### Calculated density, mean nearest-neighbour distance and density of states near the Fermi level for crystals of space group P6/mmm

This brief covers 11 crystals of space group P6/mmm. The density, mean nearest-neighbour distance and density of states near the Fermi level in the table come from my SCAN calculations in GPAW. The mean atomic mass needs no calculation. It is fixed by the formula.

| crystal | density (g/cm³) | mean nearest-neighbour distance (Å) | DOS within 0.2 eV of the Fermi level (states/eV per atom) | mean atomic mass (u) |
|---|---|---|---|---|
| ZrB2 | 6.1 | 2.06 | 0.10 | 37.6 |
| HfB2 | 11.3 | 2.04 | 0.10 | 66.7 |
| NaAu5 | 13.7 | 2.85 | 0.19 | 168.0 |
| KAu5 | 13.4 | 2.87 | 0.21 | 170.7 |
| RbAu5 | 13.6 | 2.88 | 0.21 | 178.4 |
| TaB2 | 12.4 | 1.99 | 0.32 | 67.5 |
| VB2 | 5.2 | 1.91 | 0.39 | 24.2 |
| SrGa2 | 4.9 | 2.81 | 0.40 | 75.7 |
| SrSn2 | 5.5 | 3.15 | 0.45 | 108.3 |
| SrIn2 | 5.7 | 3.08 | 0.51 | 105.8 |
| SrHg2 | 9.6 | 3.07 | 0.54 | 162.9 |

Of all entries, SrSn2 shows the largest mean nearest-neighbour distance, 3.15 Å. At the other end is VB2, with 1.91 Å. As a rule, the mean atomic mass is higher where the mean nearest-neighbour distance is larger, with some exceptions. SrSn2 and KAu5 do not fit the tendency. With 3.15 Å against 2.87 Å, SrSn2 has the larger mean nearest-neighbour distance, while its mean atomic mass of 108.3 u is lower than the 170.7 u of KAu5. SrIn2 compared with NaAu5 is a further case. Its mean nearest-neighbour distance is larger (3.08 Å vs. 2.85 Å), and its mean atomic mass is nevertheless lower (105.8 u vs. 168.0 u). NaAu5 and SrGa2 have nearly the same mean nearest-neighbour distance (2.85 Å and 2.81 Å), but clearly different mean atomic masses: 168.0 u and 75.7 u.